**Poisson's ratio, volume per atom and longitudinal speed of sound of crystals of space group Cmcm**

We ran MACE-MPA-0+D3(BJ) calculations in MACE for 13 crystals of space group Cmcm. The table shows the resulting Poisson's ratio, volume per atom and longitudinal speed of sound.

```
crystal,Poisson's ratio,volume per atom (Å³),longitudinal speed of sound (km/s)
SiPbO3,0.253,11.383,5.152
Y3NbO7,0.277,13.246,7.268
SrAgPO4,0.380,14.252,4.872
CsAgO,0.367,29.490,2.631
BaSrHf2O6,0.260,14.198,5.977
MgAgPO4,0.349,11.340,5.865
CuAgSe,0.333,19.294,3.018
CuAgS,0.383,17.940,2.886
CaAgPO4,0.321,13.005,5.807
Ge3N2O3,0.266,10.915,6.909
LiAgS,0.307,17.518,3.200
CdAgPO4,0.369,12.719,4.977
BaSrZr2O6,0.277,14.660,6.698
```

Crystals with a larger volume per atom mostly have a lower longitudinal speed of sound. BaSrZr2O6 and CdAgPO4 break the trend. With 14.660 Å³, the volume per atom of BaSrZr2O6 is larger than the 12.719 Å³ of CdAgPO4. The longitudinal speed of sound of BaSrZr2O6 is higher, though: 6.698 km/s against 4.977 km/s.